Minimum direct gaps of crystals that contain nitrogen

This table holds the minimum direct gaps of 6 crystals that contain nitrogen. The numbers come from vdW-DF2 calculations run in SIESTA. We did not relax the structures with the same method. The relaxation was done before, with PBE+D3(BJ). No calculation is needed for the mean atomic mass. The formula gives it.

```
crystal           mean atomic mass (u)  minimum direct gap (eV)
InB7N8 (Imm2)                     18.9                     0.58
B2AsN (Cmm2)                      27.6                     0.74
B2PN (Cmm2)                       16.7                     1.30
Al2GaBN4 (P-6m2)                  23.8                     2.12
AlB7N8 (P-6m2)                    13.4                     2.78
AlB7N8 (Imm2)                     13.4                     3.16
```

As a rule, a larger minimum direct gap comes with a lower mean atomic mass. There may be exceptions. Compare B2AsN (minimum direct gap 0.74 eV, mean atomic mass 27.6 u) with InB7N8 (minimum direct gap 0.58 eV, mean atomic mass 18.9 u). B2AsN has the larger minimum direct gap, yet the higher mean atomic mass. Of all crystals in the table, AlB7N8 (Imm2) has the largest minimum direct gap (3.16 eV). InB7N8 has the smallest minimum direct gap (0.58 eV).